# Table of density of states near the Fermi level and work function for films with (11-20) faces

Using GPAW and PBE, we calculated the density of states near the Fermi level and work function of 10 films with (11-20) faces, and the table that follows lists them for each crystal. Before these calculations, all structures were relaxed with a different method, LDA.

```json
[
  {"crystal": "Zr2TiB6(11-20)", "crystal structure": "–", "film": "9 Å, Ti at the surface", "DOS within 0.2 eV of the Fermi level (states/eV per atom)": 0.5, "work function (eV)": 4.514},
  {"crystal": "GaInTe2(11-20)", "crystal structure": "R-3m", "film": "8.3 Å", "DOS within 0.2 eV of the Fermi level (states/eV per atom)": 0.4, "work function (eV)": 4.531},
  {"crystal": "TaNbC2(11-20)", "crystal structure": "P-6m2", "film": "9.2 Å", "DOS within 0.2 eV of the Fermi level (states/eV per atom)": 0.3, "work function (eV)": 4.059},
  {"crystal": "SiSn2C(11-20)", "crystal structure": "R3m", "film": "7.7 Å", "DOS within 0.2 eV of the Fermi level (states/eV per atom)": 0.3, "work function (eV)": 4.278},
  {"crystal": "TiS(11-20)", "crystal structure": "WC type", "film": "9.6 Å", "DOS within 0.2 eV of the Fermi level (states/eV per atom)": 0.9, "work function (eV)": 3.530},
  {"crystal": "PtBi(11-20)", "crystal structure": "NiAs type", "film": "8.7 Å", "DOS within 0.2 eV of the Fermi level (states/eV per atom)": 0.5, "work function (eV)": 4.224},
  {"crystal": "TaNb2N3(11-20)", "crystal structure": "–", "film": "9 Å, Ta at the surface", "DOS within 0.2 eV of the Fermi level (states/eV per atom)": 0.5, "work function (eV)": 4.470},
  {"crystal": "AuPd(11-20)", "crystal structure": "R-3m", "film": "7.0 Å", "DOS within 0.2 eV of the Fermi level (states/eV per atom)": 0.7, "work function (eV)": 4.877},
  {"crystal": "Ag2F(11-20)", "crystal structure": "CdI2 type", "film": "7.2 Å", "DOS within 0.2 eV of the Fermi level (states/eV per atom)": 0.1, "work function (eV)": 4.264},
  {"crystal": "Zr2HfB6(11-20)", "crystal structure": "–", "film": "9 Å, Hf at the surface", "DOS within 0.2 eV of the Fermi level (states/eV per atom)": 0.5, "work function (eV)": 4.259}
]
```

If you compare the density of states near the Fermi level with the work function, you will not find a consistent pattern in this table. The work function is largest for AuPd(11-20), at 4.877 eV, and smallest for TiS(11-20), at 3.530 eV.